# Crystals of two elements: calculated density of states near the Fermi level, elastic constant C44 and elastic constant C13

What follows is a table of 10 crystals of two elements with their density of states near the Fermi level, elastic constant C44 and elastic constant C13, each value calculated with PBE in the unnamed code.

```
crystal  structure  DOS within 0.2 eV of the Fermi level (states/eV per atom)  C44 (GPa)  C13 (GPa)
GePb2        I-4m2                                                        0.3       15.8      27.32
La2Sn     P6_3/mmc                                                        1.8       21.9      27.90
In4Ag       I4/mmm                                                        0.4        4.3      37.89
VSi2        P6_422                                                        0.6      134.3      74.52
CaPd5       P6/mmm                                                        0.9       49.6      79.88
TiCu     NiAs type                                                        1.5       32.7      83.95
TiAl        P4/mmm                                                        0.9      112.1      83.96
TaSi2       P6_422                                                        0.4      135.9      86.84
NbP        WC type                                                        0.3      181.6     143.86
NiRu3        P-6m2                                                        1.0      115.5     156.83
```

The elastic constant C13 and the elastic constant C44 broadly go together here, so that a higher elastic constant C13 usually comes with a higher elastic constant C44. Not every pair fits, though. TiCu has an elastic constant C13 of 83.95 GPa and VSi2 one of 74.52 GPa, so TiCu is the one with the higher elastic constant C13, and still its elastic constant C44 of 32.7 GPa is lower than the 134.3 GPa of VSi2. A further case is NiRu3 set against TaSi2. Even though the elastic constant C13 of NiRu3 (156.83 GPa) is higher than that of TaSi2 (86.84 GPa), its elastic constant C44 is lower, at 115.5 GPa compared with 135.9 GPa for TaSi2. No crystal in the table has an elastic constant C44 above that of NbP, which is 181.6 GPa, or below that of In4Ag, which is 4.3 GPa.